For 7 crystals that contain nitrogen, I computed the band gaps with the unnamed plane-wave code at the HSE06 level, and the results are collected in the following table. The geometry of each crystal comes from a prior relaxation with r2SCAN. The mean atomic mass is fixed by the formula of each crystal and is therefore not a calculated result.

| crystal | structure | band gap (eV) | mean atomic mass (u) |
|---|---|---|---|
| HfNbV2N4 | P3m1 | 0.00 | 53.66 |
| Ti3TaAl2N2 | P3m1 | 0.00 | 50.82 |
| Ca2TaN3 | C2/m | 1.84 | 50.52 |
| ZrTi3N4 | I4/mmm | 0.00 | 36.36 |
| GeN2 | Pa-3 | 3.85 | 33.55 |
| AlN | zinc blende | 4.55 | 20.49 |
| Mg3N2 | R-3c | 2.32 | 20.19 |

A larger band gap usually goes with a lower mean atomic mass in this table. Ca2TaN3 does not fit this tendency: its band gap is larger than that of ZrTi3N4 (1.84 eV against 0.00 eV), yet its mean atomic mass is higher (50.52 u against 36.36 u).